Calculated density and band gap of crystals of space group Pa-3 that contain oxygen

Here we collect calculated density and band gap for 13 crystals of space group Pa-3 that contain oxygen. The calculations used PBE and were run in VASP. Keep in mind that the mean atomic mass is taken from the formula and is not an outcome of the calculations.

| crystal | density (g/cm³) | band gap (eV) | mean atomic mass (u) |
|---|---|---|---|
| HfS2O6 | 3.80 | 4.1 | 37.6 |
| RuO2 | 7.64 | 0.0 | 44.4 |
| GeO2 | 6.42 | 0.8 | 34.9 |
| SnO2 | 7.22 | 0.6 | 50.2 |
| ZrS2O6 | 2.75 | 3.5 | 27.9 |
| TiO2 | 4.51 | 1.4 | 26.6 |
| SnSe2O6 | 4.20 | 2.6 | 41.4 |
| IrO2 | 12.42 | 0.0 | 74.7 |
| HgO2 | 8.74 | 0.0 | 77.5 |
| SnS2O6 | 3.47 | 1.9 | 31.0 |
| SnTe2O6 | 4.82 | 3.2 | 52.2 |
| HfO2 | 10.08 | 3.9 | 70.2 |
| GaHO2 | 5.49 | 2.4 | 25.7 |

- Crystals with a higher density mostly have a higher mean atomic mass as well, though this is a tendency and not a strict rule.
- Compare GaHO2 with HfS2O6. Although GaHO2 has the higher density (5.49 g/cm³ versus 3.80 g/cm³), its mean atomic mass of 25.7 u is lower than the 37.6 u of HfS2O6.
- Even though its atoms are heavier, HfS2O6 ends up less dense than GaHO2. The reason is that each atom in HfS2O6 takes up more room, 16.5 Å³ compared with 7.8 Å³.
- The series SnS2O6 3.47 g/cm³, SnSe2O6 4.20 g/cm³, SnTe2O6 4.82 g/cm³ replaces one element by the next one down its group each time. The density goes up at each step.